**Band gap, volume per atom and density of crystals of space group R32 from calculation**

Below are the calculated band gap, volume per atom and density of 10 crystals of space group R32. All values come from PBEsol calculations in VASP 6.6.1.

```
crystal    band gap (eV)  volume per atom (Å³)  density (g/cm³)
TaNb5C6            0.000                12.907            7.693
LaSc2InO6          2.189                12.690            5.753
Co5Os              0.000                10.751           12.482
Ta2CuHgO6          0.000                11.845           10.122
Hf3CN              0.000                13.934           13.383
CaZrAl2O6          3.722                 9.805            4.763
AlGaO3             4.011                 9.146            5.254
Sc5BN6             1.536                12.230            3.617
Pb5P               0.000                27.404           10.775
Sc3AlO6            4.183                10.791            3.968
```

Crystals with a higher density mostly have a smaller band gap. AlGaO3 does not follow this tendency: its density is higher than that of Sc5BN6 (5.254 g/cm³ compared with 3.617 g/cm³), yet its band gap is larger (4.011 eV compared with 1.536 eV). Crystals that contain aluminium, 3 in this table, reach a mean band gap of 3.972 eV. The remaining crystals have a mean of 0.532 eV.

Results with PBEsol usually underestimate band gaps relative to measurement. Calculations of this kind cannot tell whether each of these crystals can be prepared, and some of them exist only on paper.